Using GPAW with MS2, the band gap, mean nearest-neighbour distance and lattice parameter c were computed for 17 crystals with the wurtzite structure. The table below summarises the results.

| crystal | band gap (eV) | mean nearest-neighbour distance (Å) | c (Å) |
|---|---|---|---|
| AlN | 4.560 | 1.89 | 4.99 |
| SiC | 2.607 | 1.89 | 5.06 |
| ZnO | 0.727 | 1.98 | 5.23 |
| GaN | 1.786 | 1.97 | 5.24 |
| CdO | 0.000 | 2.19 | 5.61 |
| LiCl | 6.751 | 2.36 | 6.20 |
| ZnS | 2.573 | 2.33 | 6.25 |
| CuCl | 0.696 | 2.30 | 6.31 |
| GaP | 1.778 | 2.38 | 6.38 |
| ZnSe | 1.731 | 2.45 | 6.55 |
| CuBr | 0.697 | 2.44 | 6.58 |
| LiBr | 5.746 | 2.53 | 6.68 |
| MgSe | 3.392 | 2.57 | 6.81 |
| CuI | 1.472 | 2.59 | 6.95 |
| SiSn | 0.641 | 2.60 | 6.97 |
| HgSe | 0.000 | 2.67 | 7.12 |
| AlSb | 1.445 | 2.67 | 7.15 |

No crystal in the table exceeded AlSb in lattice parameter c (7.15 Å), and none fell below AlN (4.99 Å). The table showed a tendency for the mean nearest-neighbour distance to be larger in crystals where the lattice parameter c was larger.

This tendency did not hold for CuCl and LiCl. Although CuCl had the larger lattice parameter c (6.31 Å against 6.20 Å), its mean nearest-neighbour distance of 2.30 Å was smaller than the 2.36 Å of LiCl. Averaged over the 3 crystals that contain selenium, the lattice parameter c was 6.83 Å, and over the remaining ones 6.11 Å. The series ZnO 5.23 Å, ZnS 6.25 Å, ZnSe 6.55 Å differed only in one element, taken from successive rows of the same group, and showed a rise in lattice parameter c at each step.